Computed band gaps for a set of crystals that contain bromine

The table lists the band gaps of 14 crystals that contain bromine, calculated with PBE0 in the unnamed plane-wave code. The formula alone determines the mean atomic mass given in the table.

| crystal | structure | mean atomic mass (u) | band gap (eV) |
|---|---|---|---|
| CsHgBr3 | cubic perovskite | 115 | 0.00 |
| CsSnBr3 | cubic perovskite | 98 | 1.53 |
| BiTeBr | P3m1 | 139 | 2.43 |
| CsPbBr3 | cubic perovskite | 116 | 2.89 |
| HgBr | I4/mmm | 140 | 3.44 |
| CrBr2 | C2/m | 71 | 3.84 |
| LaBr3 | P6_3/m | 95 | 5.38 |
| NaBr | rock salt | 51 | 6.06 |
| NH4Br | P-43m | 16 | 6.15 |
| RbBr | rock salt | 83 | 6.16 |
| MgBr2 | CdI2 type | 61 | 6.18 |
| KBr | rock salt | 60 | 6.25 |
| BaBrF | P4/nmm | 79 | 6.78 |
| LiBr | rock salt | 43 | 6.90 |

Band gap ranges from 0.00 eV for CsHgBr3 to 6.90 eV for LiBr. Band gap and mean atomic mass tend to move in opposite directions in this table. BaBrF and NaBr do not fit. The band gap is larger for BaBrF (6.78 eV against 6.06 eV), while the mean atomic mass of BaBrF is higher (79 u against 51 u). The series LiBr 6.90 eV, NaBr 6.06 eV, KBr 6.25 eV, RbBr 6.16 eV changes one element down a group, but the band gap does not move consistently.